**Films with (010) faces with their calculated band gap and electron affinity**

The table lists the band gap and electron affinity of 13 films with (010) faces. All values were calculated with HSE06@PBE in GPAW. Before these calculations, the structures had been relaxed with PBE.

```
crystal          crystal structure    film  band gap (eV)  electron affinity (eV)
Ga2Te3(010)                     Cc  12.9 Å          1.184                    4.12
Al5GaAs4P2(010)                 Cm   6.0 Å          0.975                    4.74
HfO2(010)                   Pca2_1   5.0 Å          5.193                    3.19
Al3AsP2(010)                  Imm2  11.8 Å          1.767                    4.16
MgZnF4(010)                   Cmmm  13.5 Å          6.378                    3.82
MgSiSb2(010)                Pna2_1   9.0 Å          1.308                    3.93
GaAl3N4(010)                    Cm   4.7 Å          2.971                    3.31
MgSiN2(010)                 Pna2_1  13.0 Å          4.244                    2.17
AlIn2As2P(010)                  Cm   8.4 Å          1.867                    3.71
CaMgF4(010)                   Cmmm   3.6 Å          6.022                    2.58
SiO2(010)                       Cc  13.2 Å          3.500                    4.40
BaCl2(010)                    Pnma   7.1 Å          6.547                    1.85
MgZnO2(010)                 Pmc2_1  17.0 Å          3.674                    4.09
```

Among these crystals, Al5GaAs4P2(010) has the largest electron affinity (4.74 eV) and BaCl2(010) the smallest electron affinity (1.85 eV). As a rule here, the band gap is smaller in crystals whose electron affinity is larger.

SiO2(010) and MgSiSb2(010) go against this. Although SiO2(010) has the larger electron affinity of the two (4.40 eV and 3.93 eV), its band gap of 3.500 eV is larger than the 1.308 eV of MgSiSb2(010). The electron affinity of Ga2Te3(010) is 4.12 eV, close to the 4.09 eV of MgZnO2(010). The band gap, however, is 1.184 eV for Ga2Te3(010) and 3.674 eV for MgZnO2(010).